**Computed mean nearest-neighbour distance, formation energy and band gap for crystals that contain antimony**

This table gathers mean nearest-neighbour distance, formation energy and band gap for 10 crystals that contain antimony. All of them came from HSE06 calculations run in the unnamed code.

```
crystal     structure  mean nearest-neighbour distance (Å)  formation energy (eV/atom)  band gap (eV)
CdSbO3             R3                                 2.08                       -1.17          2.196
In6Sb3PN2          Cm                                 2.43                        0.20          0.000
ZnSnSbP            Cc                                 2.50                       -0.17          0.883
Al4SbAs3        Pm-3m                                 2.69                       -0.15          0.000
In6Bi2Sb3P         Cm                                 2.76                       -0.15          0.000
LiScRhSb        F-43m                                 2.76                       -1.07          1.180
AlSb             Cmcm                                 2.78                       -0.02          0.000
Al4Sb3As        Pm-3m                                 2.80                       -0.01          0.000
Li9BiSb2         Immm                                 2.83                       -0.70          1.044
LiYRhSb         F-43m                                 2.85                       -1.05          1.032
```

Among these crystals, LiYRhSb had the largest mean nearest-neighbour distance, at 2.85 Å, and CdSbO3 the smallest, at 2.08 Å. Across these crystals, the band gap and the mean nearest-neighbour distance appeared to vary independently.